Here are the gap between filled and empty levels and maximum atomic spin moment I got for 8 point defects in crystals that contain oxygen. All values were calculated in VASP with PBE+U. All structures had been relaxed with r2SCAN first, and the calculations here were done on those.

```
crystal     crystal structure                             defect  gap between filled and empty levels (eV)  max. spin moment of an atom (μB)
YAlO3                     R32         Zn-doped, cell of 40 atoms                                     0.000                               0.1
Mg3Zn2CdO6               P31m         Cu-doped, cell of 36 atoms                                     0.000                               0.6
KCrO2                    C2/m   H interstitial, cell of 33 atoms                                     1.715                               3.7
MnHO2                  P2_1/c         Cl-doped, cell of 32 atoms                                     0.000                               4.5
CaMo2PbO8                 I-4                           12.5% Cl                                     1.504                               0.9
TiO2                   P6_422                            16.7% F                                     0.681                               0.5
ZrTi3O8                    Pm  Ti interstitial, cell of 25 atoms                                     0.578                               0.9
MgTiO3                   C2/m       Ti vacancy, cell of 29 atoms                                     0.000                               0.9
```

The maximum atomic spin moment did not follow the gap between filled and empty levels in any clear way here. The maximum atomic spin moment ranged from 0.1 μB for Zn-doped YAlO3 up to 4.5 μB for Cl-doped MnHO2.